Mean nearest-neighbour distance, band gap and density across crystals that contain fluorine, calculated values

The table below lists the mean nearest-neighbour distance, band gap and density of 9 crystals that contain fluorine, which I calculated with MS2 in GPAW.

\begin{tabular}{lrrr}
\hline
crystal & mean nearest-neighbour distance (Å) & band gap (eV) & density (g/cm³) \\
\hline
KMgF3 (cubic perovskite) & 2.16 & 7.758 & 3.13 \\
CaF2 (fluorite) & 2.36 & 7.605 & 3.19 \\
SrF2 (fluorite) & 2.52 & 7.253 & 4.26 \\
BaF2 (fluorite) & 2.70 & 7.073 & 4.82 \\
KF (rock salt) & 2.66 & 6.619 & 2.56 \\
PbF2 (fluorite) & 2.56 & 4.372 & 7.90 \\
GeF2 (fluorite) & 2.35 & 3.886 & 4.58 \\
SnF2 (fluorite) & 2.51 & 3.163 & 5.35 \\
HgF2 (fluorite) & 2.41 & 1.237 & 9.24 \\
\hline
\end{tabular}

The band gap ranges from 1.237 eV for HgF2 to 7.758 eV for KMgF3. The data show an inverse link between band gap and density, although some crystals may not follow it. I find that CaF2 and KF break the tendency. CaF2 has the larger band gap (7.605 eV to 6.619 eV), while its density, 3.19 g/cm³, is higher than that of KF, 2.56 g/cm³.